### Crystals that contain aluminium: longitudinal speed of sound, refractive index and static permittivity

This table summarises the longitudinal speed of sound, refractive index and static permittivity of 11 crystals that contain aluminium. The values are not measured but were calculated with PBEsol in VASP.

```
crystal,structure,longitudinal speed of sound (km/s),long-wavelength refractive index,static relative permittivity
Mg2AlCuSe4,I-42m,4.599,2.50,8.5
Al2GaBN4,I-42m,10.052,2.29,9.6
YAlGaInN4,Cm,6.244,2.59,12.1
AlGaCu2O4,Pnnm,6.860,2.40,9.9
Al2InP3,I-4m2,6.374,3.01,11.5
Al6SbAs4P,Cm,5.762,3.14,11.8
GaAl3N4,P-43m,9.382,2.21,8.9
Al6As5P,P3m1,6.070,3.06,11.4
Al2O3,C2/m,9.591,1.79,8.8
YScAl2N4,P-42m,7.525,2.50,11.6
Al3InB2N6,P1,9.672,2.31,10.5
```

In general, the refractive index decreases as the longitudinal speed of sound increases, although the correspondence is not strict. Al2InP3 departs from this trend. Its longitudinal speed of sound is higher than that of Mg2AlCuSe4 (6.374 km/s against 4.599 km/s), yet its refractive index is higher (3.01 against 2.50). Another such case is that of Al2GaBN4 and Al2O3. The longitudinal speed of sound of Al2GaBN4, 10.052 km/s, is higher than that of Al2O3, 9.591 km/s, whereas the refractive index of Al2GaBN4 (2.29) is higher than that of Al2O3 (1.79). Within this set, the highest longitudinal speed of sound belongs to Al2GaBN4 (10.052 km/s), while the lowest longitudinal speed of sound is found for Mg2AlCuSe4 (4.599 km/s). Separating out the 5 crystals that contain nitrogen gives a mean longitudinal speed of sound of 8.575 km/s for this group and 6.543 km/s for the others.